**Films with (11-20) faces compared by electron affinity and band gap**

Using VASP 6.6.1 at the r2SCAN level, we have calculated the electron affinity and band gap of 11 films with (11-20) faces, and the table below sets them side by side.

| crystal | crystal structure | film | electron affinity (eV) | band gap (eV) |
|---|---|---|---|---|
| SiGe(11-20) | wurtzite | 9.9 Å, H-capped | 3.13 | 1.6 |
| Ga2In2AsN3(11-20) | R3m | 3.5 Å | 3.69 | 2.0 |
| KClO3(11-20) | R3m | 14.3 Å | 0.92 | 5.8 |
| CdHgSeS(11-20) | R3m | 6.5 Å | 4.29 | 1.5 |
| Hg3TeS2(11-20) | P3m1 | 6.6 Å | 4.46 | 1.1 |
| Sn3TeSe2(11-20) | P-3m1 | 8.7 Å | 3.77 | 0.9 |
| NaLaO2(11-20) | R-3m | 7.2 Å | 0.93 | 2.9 |
| AlBSb2(11-20) | R3m | 8.0 Å | 4.36 | 0.6 |
| MgS(11-20) | wurtzite | 10.1 Å | 2.61 | 4.1 |
| PbTe(11-20) | NiAs type | 11.2 Å | 4.28 | 0.2 |
| SiGeSn2(11-20) | P3m1 | 6.3 Å, H-capped | 3.26 | 1.9 |

On the whole, crystals with a larger electron affinity tend to have a smaller band gap, although the trend is not without exceptions. Looking closely, Hg3TeS2(11-20) and PbTe(11-20) do not fit the pattern. The electron affinity is 4.46 eV for Hg3TeS2(11-20) and 4.28 eV for PbTe(11-20), while the band gap is 1.1 eV for Hg3TeS2(11-20) and 0.2 eV for PbTe(11-20), so the band gap of Hg3TeS2(11-20) is larger.